The table lists 8 aluminium-doped crystals with their distance to the site's neighbours and change in volume per atom, calculated with SevenNet-l3i5 in SevenNet.

```
crystal	crystal structure	defect	mean distance to neighbours (Å)	change in volume (%)
SiO2	P3_221	Al-doped, cell of 27 atoms	1.746	3.73
Si5Ge	P2/m	Al-doped, cell of 24 atoms	2.449	1.04
Si9Ge	I-4	Al-doped, cell of 40 atoms	2.450	0.56
Si7Ge	R3	Al-doped, −1.5% biaxial strain in the (0001) plane, cell of 32 atoms	2.482	0.18
Mn3Fe3Si2	R3m	Al-doped, cell of 32 atoms	2.494	0.41
Si4Ge5Sn	I-4	Al-doped, cell of 30 atoms	2.508	0.88
GaTe	rock salt	Al-doped, cell of 54 atoms	2.872	0.05
MgAg3	Cmmm	Al-doped, cell of 32 atoms	2.917	-0.64
```

A larger change in volume per atom tends to go with a smaller distance to the site's neighbours, though not in every case. An exception is Al-doped Si4Ge5Sn: its change in volume per atom is larger than that of Al-doped Si7Ge (0.88 % against 0.18 %), yet its distance to the site's neighbours is larger (2.508 Å against 2.482 Å). The change in volume per atom of Al-doped SiO2, 3.73 %, is the largest change in volume per atom in the table. At the other end stands Al-doped MgAg3 with −0.64 %.